Computed values of defect formation energy and gap between filled and empty levels for sulfur vacancies in crystals that contain sulfur

We start with 11 sulfur vacancies in crystals that contain sulfur. Their defect formation energy and gap between filled and empty levels were calculated with PBE+D3(BJ) in VASP, and the table shows the results.

| crystal | crystal structure | defect | defect formation energy (eV) | gap between filled and empty levels (eV) |
|---|---|---|---|---|
| GeSnSe3S | P3m1 | S vacancy, cell of 23 atoms | 1.657 | 0.00 |
| PtSnSe2S2 | P3m1 | S vacancy (next to 3 Pt), cell of 23 atoms | 2.170 | 0.00 |
| ZrHf3Se3S5 | Pm | S vacancy (site 4 of 5), cell of 35 atoms | 3.651 | 0.00 |
| Mo2SeS3 | P-3m1 | S vacancy (site 3 of 3), cell of 35 atoms | 3.334 | 0.20 |
| WMoSeS3 | P3m1 | S vacancy (site 2 of 3), cell of 23 atoms | 3.409 | 0.20 |
| WMo2S6 | Cm | S vacancy (site 5 of 6), cell of 26 atoms | 3.244 | 0.30 |
| Sn4Se3S5 | Cm | S vacancy (site 5 of 5), cell of 23 atoms | 1.702 | 0.42 |
| WSeS | P-3m1 | S vacancy, cell of 23 atoms | 3.667 | 0.46 |
| Ga3InS4 | P3m1 | S vacancy (site 3 of 4), cell of 31 atoms | 3.218 | 0.51 |
| W2SeS3 | Pmm2 | S vacancy (site 1 of 3), cell of 23 atoms | 3.377 | 0.59 |
| Ga2SeS | R3m | S vacancy, cell of 51 atoms | 3.239 | 0.72 |

The defect formation energy and the gap between filled and empty levels seem to vary independently in this set of crystals, with no clear pattern linking them. A similar defect formation energy does not guarantee a similar gap between filled and empty levels. The S vacancy in WMo2S6 has 3.244 eV and the S vacancy in Ga2SeS has 3.239 eV, yet their gap between filled and empty levels values are 0.30 eV and 0.72 eV. The 3 crystals that contain tin have a mean gap between filled and empty levels of 0.14 eV, while the rest average 0.37 eV. Two conventions apply to the defects: they are neutral, and their energies are for atoms exchanged with the pure elements.